The surface energy and mean nearest-neighbour distance given here for 14 films that contain sulfur came from PET-MAD-S 1.6+D3(BJ) calculations run in UPET.

```
crystal             crystal structure    film  surface energy (J/m²)  mean nearest-neighbour distance (Å)
Cd2HgTe2S(010)                   Imm2   6.7 Å                  0.394                                2.654
Zn3SeS2(010)                     Imm2  11.6 Å                  0.709                                2.305
Cd3TeSeS(11-20)                  P3m1   8.8 Å                  0.410                                2.576
Zn4CdSe4S(100)                   Imm2   8.0 Å                  0.569                                2.374
InAgS2(010)                    Pna2_1   4.1 Å                  0.484                                2.410
ZnS(10-10)                     P6_3mc   7.8 Å                  1.070                                2.211
CaS(001)                    rock salt  14.1 Å                  0.660                                2.817
Zn3TeSeS(010)                      Cm   8.2 Å                  0.536                                2.358
Cd2SeS(100)                    Pmn2_1   6.4 Å                  0.557                                2.512
MgHg2Te2S(100)                   Imm2   4.5 Å                  0.356                                2.590
Zn3Se2S(11-20)                   P3m1   6.0 Å                  0.638                                2.332
BeS(110)                  zinc blende  15.5 Å                  0.887                                2.070
GaCuS2(110)                     I-42d   7.6 Å                  0.728                                2.227
Zn2Cd3Te3S2(11-20)                R3m   4.3 Å                  0.312                                2.495
```

A larger mean nearest-neighbour distance tended to go with a lower surface energy in this table. CaS(001) and InAgS2(010) did not fit this. The mean nearest-neighbour distance of CaS(001) was larger (2.817 Å against 2.410 Å), but its surface energy, 0.660 J/m², was higher than the 0.484 J/m² of InAgS2(010). The 5 crystals that contain tellurium had a mean surface energy of 0.402 J/m², the others one of 0.700 J/m².